## The mean nearest-neighbour distance and ionisation energy of films that contain magnesium from calculation

For 11 films that contain magnesium, the mean nearest-neighbour distance and ionisation energy listed in the table are results of calculations carried out with the unnamed plane-wave code at the PBE level.

```
crystal            crystal structure    film  mean nearest-neighbour distance (Å)  ionisation energy (eV)
Mg2As2O7(110)                   C2/m  10.4 Å                                 1.76                     7.6
MgSnO3(11-20)                    R-3  10.7 Å                                 2.03                     6.7
MgZn4S5(11-20)                   R3m   7.8 Å                                 2.31                     6.2
MgSiO3(001)                     C2/m  22.2 Å                                 1.71                     6.0
Mg2Hg2SeS3(11-20)                R3m   6.3 Å                                 2.45                     5.9
MgGeO3(0001)                     R-3   9.3 Å                                 1.91                     5.8
MgCd4Te4S(010)                    Cm   6.9 Å                                 2.69                     5.5
Na4MgTe2Cl2(100)              I4/mmm   5.9 Å                                 2.77                     4.7
MgSe(110)                  rock salt   5.8 Å                                 2.69                     4.6
K2MgMnF6(110)                   C2/m   6.2 Å                                 2.08                     3.8
Mg4SiGe(101)                  P4/mmm  10.9 Å                                 2.72                     3.3
```

At one end of the range of ionisation energies stands Mg2As2O7(110) with 7.6 eV, at the other Mg4SiGe(101) with 3.3 eV. The data suggest that the ionisation energy is generally lower in crystals whose mean nearest-neighbour distance is larger. A counterexample is provided by MgZn4S5(11-20), whose mean nearest-neighbour distance is larger than that of MgGeO3(0001) (2.31 Å against 1.91 Å) while its ionisation energy is higher (6.2 eV against 5.8 eV). The comparison of MgCd4Te4S(010) with K2MgMnF6(110) also breaks the pattern: with 2.69 Å against 2.08 Å, MgCd4Te4S(010) has the larger mean nearest-neighbour distance of the two, while its ionisation energy (5.5 eV) is higher than that of K2MgMnF6(110) (3.8 eV). The comparison of MgCd4Te4S(010) and Mg4SiGe(101) is instructive: their mean nearest-neighbour distances, 2.69 Å and 2.72 Å, nearly coincide, yet their ionisation energies of 5.5 eV and 3.3 eV are clearly apart.